Calculated density, mean nearest-neighbour distance and formation energy of crystals that contain silicon

Calculations with VASP 6.6.1 at the PBE level have now been completed for 15 crystals that contain silicon, and the table gives their density, mean nearest-neighbour distance and formation energy. As for the mean atomic mass, it is given by the formula rather than computed.

| crystal | density (g/cm³) | mean atomic mass (u) | mean nearest-neighbour distance (Å) | formation energy (eV/atom) |
|---|---|---|---|---|
| Si2GeSnO8 (P3) | 2.78 | 31.3 | 1.69 | −2.1115 |
| Al8Si2GeC3 (Cm) | 2.81 | 27.2 | 2.16 | 0.1313 |
| Si5Ge (C2/m) | 2.82 | 35.5 | 2.37 | 0.0075 |
| Si6SnC (R3m) | 3.26 | 37.4 | 2.18 | 0.2812 |
| MgScZr6Si8 (C2) | 4.90 | 52.6 | 2.59 | −0.7855 |
| CoPd2Si6 (I4/mmm) | 5.42 | 48.9 | 2.41 | −0.3027 |
| NbSi2 (Fddd) | 5.58 | 49.7 | 2.56 | −0.5341 |
| HfTi3Si2Ge2 (Fmmm) | 6.69 | 65.4 | 2.66 | −0.4553 |
| Ni2SiGe (Pm) | 7.20 | 54.5 | 2.37 | −0.3227 |
| Mo2SiN (P4/mmm) | 7.44 | 58.5 | 2.35 | 0.5062 |
| Ti2NiIrSi2 (P2_1/m) | 7.98 | 67.1 | 2.43 | −0.9033 |
| CoW3Si6Ge2 (C2/m) | 9.31 | 77.0 | 2.57 | −0.1218 |
| Ta3SiC4 (P-43m) | 9.65 | 77.4 | 1.99 | 0.0885 |
| Hf3Ta5Si8 (Pm) | 10.78 | 104.1 | 2.53 | −0.5443 |
| NiPt3Si4 (I4mm) | 11.12 | 94.5 | 2.41 | −0.5435 |

Looking across the table, mean atomic mass and density tend to rise together, although the trend is not strict. For Si2GeSnO8 and Al8Si2GeC3, things go the other way: Si2GeSnO8 leads in mean atomic mass with 31.3 u against 27.2 u, but its density is lower, at 2.78 g/cm³ compared with 2.81 g/cm³. Throughout this report, density equals mean atomic mass over volume per atom. Taking u and Å³ as units, a factor of 1.6605 converts the quotient to g/cm³. At 11.12 g/cm³, the density of NiPt3Si4 is the highest in the set, while Si2GeSnO8 comes lowest with 2.78 g/cm³. For the rest of the table the mean density is 5.95 g/cm³, whereas the 3 crystals that contain nickel average 8.77 g/cm³.